Calculated band gap, volume per atom and maximum zone-centre phonon frequency without LO shift for crystals of space group P-4m2

Below you will find band gap, volume per atom and maximum zone-centre phonon frequency without LO shift of 9 crystals of space group P-4m2. The numbers come from optB88-vdW calculations run in CP2K.

```
crystal,band gap (eV),volume per atom (Å³),"max. phonon at Γ, no LO shift (cm⁻¹)"
GeSn2C,0.0,23.102,434
Ga2SbAs,0.0,27.295,234
GaIn5As6,0.0,29.069,254
ZnSnAs2,0.0,26.756,230
ZnSnSb2,0.0,33.367,194
Pt2NCl,0.0,15.857,686
GaBAs2,0.5,18.755,586
LiInSe2,1.1,26.654,362
ZrHfO4,4.2,11.181,642
```

Of all the crystals listed, ZnSnSb2 has the largest volume per atom (33.367 Å³) and ZrHfO4 the smallest (11.181 Å³). In most cases a higher maximum zone-centre phonon frequency without LO shift goes along with a smaller volume per atom.

GaIn5As6 goes against this: its maximum zone-centre phonon frequency without LO shift is higher than that of ZnSnAs2 (254 cm⁻¹ against 230 cm⁻¹), yet its volume per atom is larger (29.069 Å³ against 26.756 Å³). For volume per atom, the mean is 27.742 Å³ across the 3 crystals that contain tin and 21.468 Å³ across the others.